For 20 crystals of space group P-4m2 I calculated the density and volume per atom with r2SCAN, running the calculations in VASP 6.6.1. The table lists the results. The mean atomic mass is not a result of the calculations. It follows directly from each formula.

| crystal | mean atomic mass (u) | density (g/cm³) | volume per atom (Å³) |
|---|---|---|---|
| CdGeAs2 | 83.7 | 5.46 | 25.46 |
| Al4SbP3 | 40.3 | 2.97 | 22.53 |
| In2BiP | 117.4 | 6.16 | 31.63 |
| InBBi2 | 135.9 | 7.75 | 29.10 |
| GaCuSe2 | 72.8 | 5.54 | 21.81 |
| GaBAs2 | 57.6 | 5.33 | 17.95 |
| Mg2SO | 24.2 | 2.45 | 16.40 |
| ZnSb2C | 80.2 | 6.08 | 21.91 |
| MgGeSb2 | 85.1 | 4.49 | 31.48 |
| Al2BiN | 69.2 | 6.27 | 18.33 |
| Ga4As3P | 66.8 | 5.02 | 22.10 |
| GaAlN2 | 31.2 | 4.75 | 10.91 |
| Si3Sn | 50.7 | 3.60 | 23.39 |
| TlAgS2 | 94.1 | 6.09 | 25.65 |
| Ga2AsP | 61.3 | 4.75 | 21.46 |
| InBAs2 | 68.9 | 5.62 | 20.33 |
| GaAlAs2 | 61.6 | 4.50 | 22.74 |
| HfSiO4 | 45.1 | 7.44 | 10.07 |
| MgHgSe2 | 95.7 | 5.71 | 27.85 |
| AlInAs2 | 72.9 | 4.75 | 25.47 |

Most crystals with a larger volume per atom also come out with a higher mean atomic mass. Compare Al4SbP3 with Al2BiN. With 22.53 Å³ against 18.33 Å³, Al4SbP3 has a larger volume per atom, yet its mean atomic mass of 40.3 u is lower than the 69.2 u of Al2BiN.

The mean volume per atom comes to 26.63 Å³ over the 4 crystals that contain indium, and to 21.25 Å³ over all others. The volume per atom is largest for In2BiP, at 31.63 Å³, and smallest for HfSiO4, at 10.07 Å³.